The mean nearest-neighbour distance, density of states near the Fermi level and band gap of 11 films with (11-20) faces that contain lead were computed with the unnamed code, using PBEsol, and are shown in the following table.

| crystal | crystal structure | film | mean nearest-neighbour distance (Å) | DOS within 0.2 eV of the Fermi level (states/eV per atom) | band gap (eV) |
|---|---|---|---|---|---|
| Ti4HgPbC2(11-20) | P-6m2 | 4.7 Å | 2.25 | 0.7 | 0.0 |
| Si7Pb(11-20) | R3m | 3.9 Å | 2.38 | 0.3 | 0.0 |
| Ge3Pb(11-20) | P3m1 | 6.3 Å | 2.59 | 0.5 | 0.0 |
| GeSnPb3C3(11-20) | P3m1 | 5.9 Å | 2.12 | 0.4 | 0.0 |
| ThPb(11-20) | R-3m | 5.2 Å | 3.30 | 1.2 | 0.0 |
| Th5In2Pb3(11-20) | – | 9 Å, In at the surface | 3.28 | 1.1 | 0.0 |
| SiSn2Pb(11-20) | R3m | 6.7 Å | 2.72 | 0.5 | 0.0 |
| TaPbSe2(11-20) | P-6m2 | 5.1 Å | 2.64 | 0.6 | 0.0 |
| Li4Ag2PbBi(11-20) | R3m | 4.7 Å | 2.72 | 0.4 | 0.0 |
| Th5Ge2Pb3(11-20) | – | 9 Å, Ge at the surface | 3.15 | 0.8 | 0.0 |
| Th5Sn2Pb3(11-20) | – | 9 Å, Sn at the surface | 3.28 | 0.8 | 0.0 |

The largest mean nearest-neighbour distance in the table belongs to ThPb(11-20), at 3.30 Å. The smallest belongs to GeSnPb3C3(11-20), at 2.12 Å. If one sorts the crystals by density of states near the Fermi level, the mean nearest-neighbour distance mostly increases along with it: a higher density of states near the Fermi level tends to come with a larger mean nearest-neighbour distance. Compare Ti4HgPbC2(11-20) with Li4Ag2PbBi(11-20). The density of states near the Fermi level of Ti4HgPbC2(11-20) is higher (0.7 states/eV per atom against 0.4 states/eV per atom), while its mean nearest-neighbour distance is smaller (2.25 Å against 2.72 Å), contrary to the tendency.